The minimum optical phonon frequency and lattice parameter a of 6 crystals with the hcp structure were computed at the PW91 level with SIESTA 5.4.2. The table below gives the results.

| crystal | min. optical phonon at Γ (cm⁻¹) | a (Å) |
|---|---|---|
| Ni | 141.0 | 2.4876 |
| Ru | 189.1 | 2.7268 |
| Rh | 151.3 | 2.7291 |
| Pd | 63.3 | 2.7655 |
| Mg | 94.1 | 3.2036 |
| Y | 87.0 | 3.6349 |

Where the minimum optical phonon frequency was higher, the lattice parameter a was usually smaller. Ru (minimum optical phonon frequency 189.1 cm⁻¹, lattice parameter a 2.7268 Å) and Ni (minimum optical phonon frequency 141.0 cm⁻¹, lattice parameter a 2.4876 Å) did not fit: the crystal with the higher minimum optical phonon frequency had the larger lattice parameter a.